**The Fermi velocity, volume per atom and elastic constant C44 of crystals of two elements**

Calculations with PBEsol in the unnamed code give the Fermi velocity, volume per atom and elastic constant C44 of 17 crystals of two elements, collected in the table.

| crystal | structure | mean Fermi velocity (×10⁵ m/s) | volume per atom (Å³) | C44 (GPa) |
|---|---|---|---|---|
| AuPb | NiAs type | 11.849 | 24.80 | 26 |
| GaGe | zinc blende | 7.694 | 23.11 | 1 |
| In2Ir | P4/mmm | 8.135 | 19.98 | 35 |
| ScSe | rock salt | 6.707 | 19.63 | 23 |
| Ta2Ag | CdI2 type | 4.780 | 17.53 | 31 |
| AlAg2 | I4/mmm | 12.073 | 16.00 | 64 |
| AuPd | CsCl type | 4.707 | 15.80 | 101 |
| NbMo3 | Fm-3m | 6.822 | 15.80 | 89 |
| AgPt | P4/mmm | 5.489 | 15.73 | 61 |
| Li3Au | Fm-3m | 7.251 | 15.03 | 28 |
| PdPt3 | Cu3Au type | 3.093 | 14.87 | 92 |
| VMo3 | Fm-3m | 6.333 | 14.70 | 91 |
| ZnPt3 | Cu3Au type | 4.493 | 14.55 | 111 |
| ZnPd | P4/mmm | 10.886 | 13.70 | 92 |
| Fe3Sn | Fm-3m | 3.336 | 12.93 | 113 |
| Fe3Pt | Cu3Au type | 3.179 | 12.39 | 107 |
| MoB2 | P6/mmm | 6.501 | 8.62 | 164 |

In most cases, the volume per atom is smaller where the elastic constant C44 is higher. AlAg2 departs from this trend: its elastic constant C44 of 64 GPa exceeds the 28 GPa of Li3Au, yet its volume per atom of 16.00 Å³ is larger than the 15.03 Å³ of Li3Au.